For 9 crystals of space group P3m1, density, bulk modulus and maximum zone-centre phonon frequency without LO shift were computed at the MACE-MPA-0 level with MACE, as listed below.

```
crystal    density (g/cm³)  bulk modulus (GPa)  max. phonon at Γ, no LO shift (cm⁻¹)
Si2SnC3              4.700               170.7                                 806.3
HfV2SiC2             7.638               177.5                                 578.7
MgCd2CuO4            5.436                94.0                                 532.0
Si5Pb                4.100                69.5                                 420.6
Co3Ni4Si4            6.917               198.8                                 400.9
TaCrWP3             10.055               203.2                                 288.1
Co3Ni4Cu             8.919               190.8                                 274.4
TaCo3Ru2            11.750               213.6                                 249.1
In2Ni2Au            10.324               101.9                                 203.6
```

Crystals with a higher density mostly have a higher bulk modulus as well. The trend breaks for In2Ni2Au and Co3Ni4Si4. Although the density of In2Ni2Au is higher, at 10.324 g/cm³ against 6.917 g/cm³, its bulk modulus of 101.9 GPa is lower than the 198.8 GPa of Co3Ni4Si4. For the remaining entries the mean bulk modulus is 136.1 GPa, against 201.1 GPa for the 3 that contain cobalt.